Below are LDA values of density of states near the Fermi level, lattice parameter c and density for 12 crystals of the NiAs type, obtained with GPAW.

```
crystal  DOS within 0.2 eV of the Fermi level (states/eV per atom)  c (Å)  density (g/cm³)
CoCu                                                         1.050  8.207            9.673
AlRh                                                         0.654  7.775            7.950
VP                                                           0.600  6.213            5.372
HfP                                                          0.502  6.340            9.888
NiSb                                                         0.473  5.023            9.208
InAs                                                         0.381  6.675            7.089
PtSn                                                         0.357  5.400           13.362
MoC                                                          0.356  5.641            8.927
GaTe                                                         0.258  6.975            6.838
AlAs                                                         0.196  5.912            4.788
LiB                                                          0.158  3.088            1.431
RhB                                                          0.131  4.060            9.618
```

A higher density of states near the Fermi level tends to go with a larger lattice parameter c. Compared with GaTe, NiSb has a higher density of states near the Fermi level, 0.473 states/eV per atom against 0.258 states/eV per atom, but a smaller lattice parameter c, 5.023 Å against 6.975 Å. CoCu has the largest lattice parameter c (8.207 Å), LiB the smallest (3.088 Å).